Calculated Young's modulus, bulk modulus and maximum atomic spin moment of crystals that contain fluorine

Listed here are 18 crystals that contain fluorine with their Young's modulus, bulk modulus and maximum atomic spin moment, calculated at the PBE level using VASP.

```
crystal	structure	Young's modulus (GPa)	bulk modulus (GPa)	max. spin moment of an atom (μB)
Rb2CrAgF6	Fm-3m	40.5	45.59	2.8
Rb2NaCrF6	Fm-3m	58.1	39.78	2.8
MnF2	P4_2/mnm	74.8	86.18	4.5
MnTlF3	cubic perovskite	63.7	65.29	4.6
FeCoF4	Cmmm	87.3	102.28	3.7
NaMnF3	cubic perovskite	58.6	64.82	4.6
K2NaCrF6	Fm-3m	63.5	43.57	2.8
RbVF3	cubic perovskite	89.3	66.95	2.6
Cs2NaCrF6	Fm-3m	44.6	36.18	2.8
KMnF3	cubic perovskite	70.6	63.32	4.6
HfNiF6	Fm-3m	95.5	86.46	1.7
ZrNiF6	Fm-3m	92.3	84.29	1.7
RbNiF3	cubic perovskite	101.3	73.70	1.6
LiFeF4	Cmmm	75.0	52.95	4.2
Rb2KCrF6	Fm-3m	40.7	35.78	2.8
Li4FeF7	F-43m	45.9	55.01	4.2
MnF2	rutile	73.6	85.89	4.5
CoF2	P4_2/mnm	82.3	103.71	2.6
```

Among these crystals, the bulk modulus reaches its maximum of 103.71 GPa for CoF2 and its minimum of 35.78 GPa for Rb2KCrF6. The table shows a general trend of higher bulk moduli in crystals with higher Young's moduli. The tendency does not hold for RbNiF3 and CoF2. The Young's modulus is 101.3 GPa for RbNiF3 and 82.3 GPa for CoF2, so it is higher for RbNiF3, whereas the bulk modulus of RbNiF3 (73.70 GPa) is lower than that of CoF2 (103.71 GPa). The 5 crystals that contain chromium have a mean bulk modulus of 40.18 GPa, and the others one of 76.22 GPa. The series K2NaCrF6 43.57 GPa, Rb2NaCrF6 39.78 GPa, Cs2NaCrF6 36.18 GPa differs in one element only, taken from successive rows of one group. Along it, the bulk modulus falls each time.